### Table of mean nearest-neighbour distance and band gap for crystals that contain arsenic

For 10 crystals that contain arsenic, the mean nearest-neighbour distance and band gap were calculated with LDA in CP2K and are given below.

```
crystal              mean nearest-neighbour distance (Å)  band gap (eV)
CdSiAs2 (I-42d)                                    2.417           0.65
Ga3AlAs4 (P3m1)                                    2.432           0.61
AsTeI (P3m1)                                       2.860           0.97
GaInSbAs (C2/m)                                    2.798           0.00
AlGaIn2As2P2 (Cmm2)                                2.432           0.64
AsP (P2_1)                                         2.358           0.00
Al2InAs2P (I-4m2)                                  2.438           1.20
GaIn3Sb2As2 (Fmm2)                                 2.578           0.00
Ga3InAsN3 (Cm)                                     2.041           0.00
Al2Ga4As3P3 (P-4m2)                                2.375           1.18
```

Crystals that contain aluminium, 4 in total, average 0.91 eV in band gap. The remaining crystals average 0.27 eV. In this set, knowing the band gap gives no useful indication of the mean nearest-neighbour distance.

Calculations of this kind say nothing about synthesisability. Some of the crystals listed are known only on paper.